# Density, volume per atom and maximum zone-centre phonon frequency without LO shift for crystals that contain lead

We calculated the density, volume per atom and maximum zone-centre phonon frequency without LO shift of 10 crystals that contain lead with GFN1-xTB, using tblite. The values are collected below. Mean atomic masses come directly from the formulas, not from the calculations.

<table>
<tr><th>crystal</th><th>structure</th><th>mean atomic mass (u)</th><th>density (g/cm³)</th><th>volume per atom (Å³)</th><th>max. phonon at Γ, no LO shift (cm⁻¹)</th></tr>
<tr><td>Si2PbN4</td><td>Imma</td><td>45.63</td><td>7.1</td><td>10.6</td><td>721</td></tr>
<tr><td>CdPb4Se5</td><td>I-4m2</td><td>133.61</td><td>6.2</td><td>35.5</td><td>184</td></tr>
<tr><td>Si3PbC4</td><td>Pmm2</td><td>42.44</td><td>5.7</td><td>12.4</td><td>808</td></tr>
<tr><td>Si5PbN8</td><td>F-43m</td><td>32.83</td><td>5.5</td><td>9.9</td><td>833</td></tr>
<tr><td>Si3Sn4Pb</td><td>Pmm2</td><td>95.79</td><td>5.4</td><td>29.6</td><td>401</td></tr>
<tr><td>Si4GePbN8</td><td>I-4</td><td>36.02</td><td>5.1</td><td>11.6</td><td>870</td></tr>
<tr><td>Si4PbC5</td><td>P3m1</td><td>37.96</td><td>5.1</td><td>12.3</td><td>867</td></tr>
<tr><td>Si4PbC5</td><td>R3m</td><td>37.96</td><td>5.1</td><td>12.3</td><td>876</td></tr>
<tr><td>Si3Ge3PbC</td><td>Pmm2</td><td>65.17</td><td>5.1</td><td>21.4</td><td>731</td></tr>
<tr><td>Si6SnPb</td><td>R3m</td><td>61.80</td><td>4.2</td><td>24.6</td><td>440</td></tr>
</table>

Of all entries, CdPb4Se5 reaches the largest volume per atom with 35.5 Å³, while Si5PbN8 stays at 9.9 Å³, the smallest value listed. Crystals with a larger volume per atom mostly have a higher mean atomic mass as well. Compare Si4PbC5 (P3m1) and Si2PbN4: the volume per atom of Si4PbC5 (P3m1) is larger (12.3 Å³ against 10.6 Å³), while its mean atomic mass of 37.96 u is lower than the 45.63 u of Si2PbN4.